Calculated values for crystals that contain vanadium, net spin moment per atom, degree of spin polarisation near the Fermi level and density of states near the Fermi level

For 8 crystals that contain vanadium we calculated the net spin moment per atom, degree of spin polarisation near the Fermi level and density of states near the Fermi level with r2SCAN+rVV10, using VASP 6.6.1. The results are collected in the table below. Structural relaxation was done separately, with PBEsol, ahead of the calculations reported here. The mean atomic mass is listed for reference only. It is taken from the formula and was not calculated.

```
crystal  structure  mean atomic mass (u)  net moment per atom (μB)  degree of spin polarisation (%)  DOS within 0.2 eV of the Fermi level (states/eV per atom)
VSO         Pmn2_1                    33                       0.3                            86.43                                                      0.337
YVO3          Imma                    38                       0.4                           100.00                                                      0.407
VSn2        P6_422                    96                       0.3                            82.97                                                      0.242
VIn3O6          R3                    49                       0.2                            81.10                                                      0.046
Mg4VN4       P-43m                    23                       0.1                           100.00                                                      0.311
TaVO4        I-4m2                    49                       0.3                            91.01                                                      0.162
LuVO3         Imma                    55                       0.4                           100.00                                                      0.370
VO2         rutile                    28                       0.3                           100.00                                                      0.439
```

The table shows a positive tendency between degree of spin polarisation near the Fermi level and density of states near the Fermi level. A higher degree of spin polarisation near the Fermi level mostly comes with a higher density of states near the Fermi level. Mg4VN4 and VSO go against this tendency. The degree of spin polarisation near the Fermi level of Mg4VN4 (100.00 %) is higher than that of VSO (86.43 %), yet its density of states near the Fermi level (0.311 states/eV per atom) is lower than the density of states near the Fermi level of VSO (0.337 states/eV per atom).